We begin with a table of 14 crystals of four elements and their band gaps. The values come from calculations with PBE0, carried out in VASP. These calculations start from structures that had been relaxed with PBEsol, not with the method used for the values themselves. The mean atomic mass in the table is not a result of the calculations. It follows directly from the formula.

```
crystal     structure  mean atomic mass (u)  band gap (eV)
Sr2ZrHfO6      P4/mbm                  54.1           6.20
CaTiSiO5         C2/c                  24.5           5.43
ZrSi4GeN8          Pm                  27.7           4.70
KLaTi2O6         Pmm2                  37.0           4.08
Ca3ZrTi2O9     P4/mmm                  30.1           3.75
HfTi2Pb3O9     P4/mmm                  69.3           3.57
CaTi2PbO6      P4/mmm                  43.9           3.41
MgAl2Se2S2     I4_1md                  42.9           3.35
MgCdSi2As4        I-4                  61.6           2.55
YSc2InN4        I-4m2                  43.7           2.47
Al6Sb3AsP2       Pmm2                  55.3           2.20
BePbSeS           R3m                  81.8           2.19
NaPb2BiO6        P4mm                  74.2           2.15
ZrTiNi2Sn2      P-4m2                  82.3           1.37
```

If we compare the mean atomic mass with the band gap, we see a general tendency for a higher mean atomic mass to come with a smaller band gap. We should not read too much into this tendency. For Sr2ZrHfO6 the mean atomic mass is 54.1 u and for Ca3ZrTi2O9 it is 30.1 u, so Sr2ZrHfO6 has the higher mean atomic mass. Its band gap, however, is larger, at 6.20 eV against 3.75 eV. The band gap ranges from 1.37 eV for ZrTiNi2Sn2 to 6.20 eV for Sr2ZrHfO6. Among the crystals, 7 contain oxygen. Their mean band gap is 4.08 eV, against 2.69 eV for the other crystals.

Not every crystal in this list has necessarily been made, and calculations like these cannot show whether it can be. Some exist only on paper.